Computed mean nearest-neighbour distance, elastic constant C12 and elastic constant C44 for crystals that contain lithium

The 7 crystals that contain lithium in the table below were treated with AM05 in VASP, and their calculated mean nearest-neighbour distance, elastic constant C12 and elastic constant C44 are listed. It should be borne in mind that the mean atomic mass is determined by the formula and not by the calculations.

```
crystal                mean nearest-neighbour distance (Å)  C12 (GPa)  mean atomic mass (u)  C44 (GPa)
LiAgF2 (P3m1)                                        1.932      31.25                    38       6.04
NaLiSe (half-Heusler)                                2.800      15.09                    36       8.93
KLi2Sb (Heusler)                                     3.102       9.47                    44      11.27
LiCu (CsCl type)                                     2.524      56.64                    35      46.37
LiPd2Pb (Heusler)                                    2.759     108.07                   107      47.21
LiPd2Ge (Heusler)                                    2.594     137.00                    73      78.07
LiPd2Si (Heusler)                                    2.542     145.40                    62      85.36
```

Values of the elastic constant C44 range from 6.04 GPa for LiAgF2 to 85.36 GPa for LiPd2Si. The elastic constant C44 and the elastic constant C12 broadly increase together across the table. KLi2Sb and LiAgF2 depart from this pattern: with 11.27 GPa against 6.04 GPa, KLi2Sb has the higher elastic constant C44, yet its elastic constant C12 of 9.47 GPa is lower than the 31.25 GPa found for LiAgF2. Of the crystals in the table, 3 contain palladium. Their mean elastic constant C44 is 70.21 GPa, whereas the remaining crystals average 18.15 GPa.